The table below lists the transverse speed of sound, shear modulus and elastic constant C44 of 16 crystals of three elements, calculated with PBEsol in the unnamed plane-wave code. The mean atomic mass listed in the table is not a result of the calculations but follows directly from the chemical formula.

| crystal | transverse speed of sound (km/s) | mean atomic mass (u) | shear modulus (GPa) | C44 (GPa) |
|---|---|---|---|---|
| Pt6SiGe2 (P-62m) | 1.7 | 149 | 46.0 | 81 |
| Al3RhIr2 (P4/mmm) | 3.2 | 95 | 118.3 | 131 |
| LuIn3C3 (P6_3/mmc) | 3.1 | 79 | 80.4 | 75 |
| TaMoN2 (P-6m2) | 4.0 | 76 | 200.1 | 160 |
| LiSbSe2 (I4_1/amd) | 2.4 | 72 | 31.2 | 21 |
| MgZnSe2 (R3m) | 2.2 | 62 | 19.8 | 15 |
| WSiC2 (R3m) | 3.7 | 59 | 114.8 | 80 |
| Ti6SiGe2 (P-62m) | 3.9 | 51 | 82.6 | 97 |
| TiVC (P4/nmm) | 4.8 | 37 | 123.9 | 123 |
| Li2HfF6 (P-31m) | 2.7 | 34 | 37.6 | 46 |
| Ti3CN2 (P-3m1) | 6.2 | 31 | 206.2 | 223 |
| Ti4C3N (Pm-3m) | 6.3 | 30 | 207.7 | 194 |
| MoSi3C4 (P3m1) | 5.7 | 29 | 142.4 | 108 |
| Si4GeC5 (P3m1) | 6.8 | 25 | 177.5 | 151 |
| Li2ZrF6 (P-31m) | 3.2 | 24 | 36.8 | 46 |
| ZnBe6Ni (R-3m) | 4.3 | 22 | 79.5 | 74 |

- In most cases, a higher elastic constant C44 is accompanied by a higher shear modulus.
- Compared with LuIn3C3, Pt6SiGe2 has the higher elastic constant C44 (81 GPa against 75 GPa) and nevertheless the lower shear modulus (46.0 GPa against 80.4 GPa), contrary to the tendency.
- A further exception is found for Al3RhIr2 and MoSi3C4. Although Al3RhIr2 has the higher elastic constant C44 (131 GPa against 108 GPa), its shear modulus of 118.3 GPa is lower than that of MoSi3C4, which is 142.4 GPa.
- The 3 crystals that contain nitrogen have a mean shear modulus of 204.7 GPa, against 83.9 GPa for the remaining crystals.